# Reading a table of surface energy relative to the bulk and H2 and electron affinity for films with (11-20) faces that contain germanium

Here we look at 9 films with (11-20) faces that contain germanium. For each one, the surface energy relative to the bulk and H2 and electron affinity were computed with r2SCAN, using the unnamed plane-wave code, and the results are collected in the table.

| crystal | crystal structure | film | surface energy against bulk and H2 (J/m²) | electron affinity (eV) |
|---|---|---|---|---|
| Ge3Sn(11-20) | P3m1 | 8.3 Å, H-capped | 0.314 | 3.4 |
| Ge2Sn(11-20) | P3m1 | 8.5 Å, H-capped | 0.349 | 3.6 |
| GeSn3(11-20) | P3m1 | 9.1 Å, H-capped | 0.410 | 3.8 |
| GeSn(11-20) | P3m1 | 8.6 Å, H-capped | 0.300 | 3.8 |
| Si2Ge3Sn(11-20) | P3m1 | 4.0 Å, H-capped | 0.219 | 2.8 |
| SiGe3Sn2(11-20) | P3m1 | 8.4 Å, H-capped | 0.273 | 3.5 |
| SiGe(11-20) | wurtzite | 7.9 Å, H-capped | 0.241 | 2.9 |
| Si3Ge(11-20) | P3m1 | 15.6 Å, H-capped | 0.194 | 3.4 |
| Si2GeSn(11-20) | P3m1 | 4.1 Å, H-capped | 0.207 | 2.5 |

In this table, surface energy relative to the bulk and H2 and electron affinity tend to move in the same direction, with a higher surface energy relative to the bulk and H2 in most cases pairing with a larger electron affinity. The trend breaks for Si2Ge3Sn(11-20) and Si3Ge(11-20): Si2Ge3Sn(11-20) has a higher surface energy relative to the bulk and H2 (0.219 J/m², against 0.194 J/m² for Si3Ge(11-20)), but the electron affinity of Si2Ge3Sn(11-20) is smaller, at 2.8 eV against 3.4 eV.